In the table I have put together the Young's modulus, elastic constant C44 and minimum optical phonon frequency of 17 crystals that contain titanium. I calculated every value myself in VASP at the PBE level.

| crystal | structure | Young's modulus (GPa) | C44 (GPa) | min. optical phonon at Γ (cm⁻¹) |
|---|---|---|---|---|
| Ti3CN2 | P-3m1 | 462.8 | 201.3 | 168.42 |
| HfTi2C3 | I4/mmm | 422.3 | 161.8 | 174.85 |
| Ti3NbN4 | Pm-3m | 465.4 | 148.9 | 189.43 |
| TiAl2Co2 | I4/mmm | 174.8 | 124.6 | 157.57 |
| Ti3GaN4 | Pm-3m | 316.1 | 111.8 | 162.49 |
| TiNiSi | half-Heusler | 231.4 | 102.2 | 293.49 |
| Ba2TiTaO6 | Fm-3m | 246.2 | 98.0 | 118.38 |
| TiTaCo2 | P4/mmm | 192.8 | 76.9 | 114.29 |
| Sc2Ti2O7 | Fd-3m | 243.1 | 76.1 | -145.45 |
| TiGeO3 | cubic perovskite | 215.3 | 75.1 | -235.17 |
| Ti2Al3 | R-3m | 135.5 | 66.7 | 87.68 |
| TiWO4 | I-4m2 | 237.1 | 56.9 | 123.60 |
| CaTiSO2 | P4/mmm | 180.0 | 43.2 | -265.72 |
| TiGeO4 | F-43m | 59.7 | 28.9 | -59.65 |
| Ba2SrTi3O9 | P3m1 | 110.4 | 28.8 | 92.15 |
| TiPbSeO2 | P4/mmm | 139.7 | 26.1 | -391.87 |
| CaTiTeO2 | P4/mmm | 121.5 | 19.6 | -431.37 |

Crystals with a higher elastic constant C44 mostly have a higher minimum optical phonon frequency as well, though this is a tendency and not a strict rule. For TiGeO3 and Ba2SrTi3O9, the relation is reversed. The elastic constant C44 of TiGeO3 is higher (75.1 GPa against 28.8 GPa), but its minimum optical phonon frequency is lower (-235.17 cm⁻¹ against 92.15 cm⁻¹). If I only take the 9 crystals that contain oxygen, the mean minimum optical phonon frequency is -132.79 cm⁻¹. The other crystals give a mean of 168.53 cm⁻¹.

I have listed imaginary phonon frequencies as negative numbers in the table. Wherever one appears, the structure is not stable in this form.